For 16 crystals that contain germanium, we calculated the mean nearest-neighbour distance, density, Debye temperature and longitudinal speed of sound with r2SCAN in VASP, and the results are collected in the table below.

| crystal | structure | mean nearest-neighbour distance (Å) | density (g/cm³) | elastic Debye temperature (K) | longitudinal speed of sound (km/s) |
|---|---|---|---|---|---|
| CaGeO3 | cubic perovskite | 2.0243 | 5.106 | 782 | 8.729 |
| Mg4SiGe | P4/mmm | 2.7438 | 2.579 | 523 | 6.974 |
| Si3Ge5 | Amm2 | 2.4003 | 4.055 | 396 | 5.816 |
| SiGe | Pm | 2.3874 | 3.909 | 474 | 6.588 |
| GePbSe2 | P4/mmm | 2.9592 | 6.985 | 252 | 3.901 |
| Si2GeO6 | Cm | 1.7991 | 4.781 | 866 | 9.381 |
| CdGeP2 | I-42d | 2.3934 | 4.564 | 344 | 5.268 |
| Sr6SiGeO2 | P4/mmm | 2.7317 | 4.253 | 349 | 5.038 |
| GeO2 | Pa-3 | 1.9209 | 6.690 | 820 | 8.761 |
| SiGe4Sn3 | P-43m | 2.5246 | 5.239 | 307 | 4.662 |
| IrGe | Pnma | 2.4824 | 14.027 | 299 | 4.481 |
| Si3Ge5 | P-43m | 2.4095 | 4.287 | 449 | 6.282 |
| GeO2 | C2/m | 1.8894 | 5.905 | 636 | 7.460 |
| Mg2Ge | Pnma | 2.6966 | 3.385 | 361 | 5.362 |
| Si2GeC3 | P6_3mc | 1.8974 | 4.205 | 988 | 10.523 |
| CoSiGe | P4/nmm | 2.3439 | 6.548 | 409 | 5.897 |

At 988 K, the Debye temperature of Si2GeC3 is the highest in the table. That of GePbSe2, 252 K, is the lowest. There is a clear tendency for the Debye temperature to be higher in crystals whose longitudinal speed of sound is higher. For CdGeP2 and Sr6SiGeO2, the trend does not hold: the longitudinal speed of sound is 5.268 km/s for CdGeP2 and 5.038 km/s for Sr6SiGeO2, whereas the Debye temperature is 344 K and 349 K, respectively, so the Debye temperature of CdGeP2 is lower. The 5 crystals that contain oxygen have a mean Debye temperature of 691 K, compared with 437 K for the rest.